Below are 13 crystals of two elements with their Debye temperature, c-axis product of resistivity and mean free path and Young's modulus. All values were calculated with PBEsol in VASP.

```
crystal  structure  elastic Debye temperature (K)  c-axis product of resistivity and mean free path (×10⁻¹⁶ Ω m²)  Young's modulus (GPa)
NbTe2    CdI2 type                            222                                                          26.686                   72.2
Ta3In       P4/mmm                            293                                                          25.256                  207.8
NbZn        P4/mmm                            385                                                          21.292                  184.4
Nb2Si    CdI2 type                            326                                                          13.414                  118.7
Pd5Mo        P-62m                            322                                                          12.895                  179.4
AgO       P4_2/mmc                            169                                                          12.022                   30.5
LaSi2     I4_1/amd                            333                                                          11.832                  102.0
Li2Ag       P6/mmm                            249                                                           9.110                   39.7
InAg5        P-62m                            206                                                           8.861                   72.8
InPd     CsCl type                            230                                                           8.859                   92.6
Na2Tl       P6/mmm                            131                                                           7.730                   18.5
WMo         P4/nmm                            408                                                           7.615                  364.9
SrCu5       P6/mmm                            300                                                           7.156                   96.7
```

The Young's modulus does not follow the c-axis product of resistivity and mean free path in any clear way in this set. The 3 crystals that contain niobium have a mean c-axis product of resistivity and mean free path of 20.464 ×10⁻¹⁶ Ω m², compared with 11.134 ×10⁻¹⁶ Ω m² for the rest.